Computed ionisation energy, band gap and electron affinity of films that contain strontium

For 13 films that contain strontium, the table gives the ionisation energy, band gap and electron affinity, as calculated with HSE06 in VASP 6.6.1. The geometries used here come from a relaxation with PBE.

| crystal | crystal structure | film | ionisation energy (eV) | band gap (eV) | electron affinity (eV) |
|---|---|---|---|---|---|
| SrF2(111) | – | 10 Å, F at the surface | 9.2 | 8.1 | 1.142 |
| SrSb2O6(11-20) | P-31m | 8.0 Å | 8.3 | 3.5 | 4.852 |
| SrCO3(001) | Pnma | 12.7 Å | 5.8 | 4.9 | 0.852 |
| SrCeO3(11-20) | P3m1 | 3.9 Å | 5.4 | 3.8 | 1.659 |
| SrMgTeSe(11-20) | R3m | 8.7 Å | 5.1 | 2.6 | 2.512 |
| SrH2(111) | – | 10 Å, H at the surface | 4.8 | 2.6 | 2.167 |
| Sr2H3I(11-20) | P-3m1 | 10.6 Å | 4.1 | 3.1 | 1.054 |
| Sr3Ca6BiSb2P3(110) | – | 9 Å, Sb at the surface | 3.8 | 0.8 | 2.992 |
| SrCaAl4Si4(11-20) | – | 8 Å, Sr at the surface | 3.7 | 0.8 | 2.915 |
| SrMg2N2(11-20) | P-3m1 | 3.6 Å | 3.6 | 1.3 | 2.337 |
| BaSrMg4N4(110) | – | 11 Å, Sr at the surface | 3.5 | 0.5 | 3.001 |
| Sr4HN2F(11-20) | – | 8 Å, H at the surface | 2.8 | 1.4 | 1.364 |
| Sr2NF(11-20) | – | 8 Å, F at the surface | 2.8 | 1.2 | 1.609 |

Average ionisation energy of the 4 crystals that contain nitrogen: 3.2 eV. Of the others: 5.6 eV. Band gap and ionisation energy mostly rise together: a larger band gap usually means a higher ionisation energy. Counterexample: Sr4HN2F(11-20) and Sr3Ca6BiSb2P3(110). Band gap: 1.4 eV and 0.8 eV. Ionisation energy: 2.8 eV and 3.8 eV. So Sr4HN2F(11-20) has the larger band gap and yet the lower ionisation energy.